# Volume per atom, estimated Vickers hardness, Debye temperature and density of crystals that contain silicon

This page lists the volume per atom, estimated Vickers hardness, Debye temperature and density of 6 crystals that contain silicon. I calculated all values with SevenNet-l3i5 in SevenNet.

| crystal | volume per atom (Å³) | estimated Vickers hardness (GPa) | elastic Debye temperature (K) | density (g/cm³) |
|---|---|---|---|---|
| SiGe2Sn3N8 (C2) | 13.25 | 8.9 | 451.5 | 5.745 |
| Si2Ge11Sn3 (Pm) | 25.46 | 3.5 | 244.8 | 4.938 |
| Si2GeSn5 (Cm) | 29.91 | 2.7 | 204.8 | 5.012 |
| Si5Ge3Sn4 (Cm) | 27.36 | 3.2 | 248.7 | 4.213 |
| Si6Ge5Sn (P31m) | 22.84 | 5.0 | 337.6 | 3.939 |
| Si3Sn7 (R3m) | 31.19 | 2.5 | 194.3 | 4.872 |

Sorting by estimated Vickers hardness puts the crystals roughly, but not exactly, in order of rising Debye temperature. One exception is Si2Ge11Sn3: its estimated Vickers hardness is higher than that of Si5Ge3Sn4 (3.5 GPa against 3.2 GPa), yet its Debye temperature is lower (244.8 K against 248.7 K). Debye temperature ranges from 194.3 K for Si3Sn7 up to 451.5 K for SiGe2Sn3N8.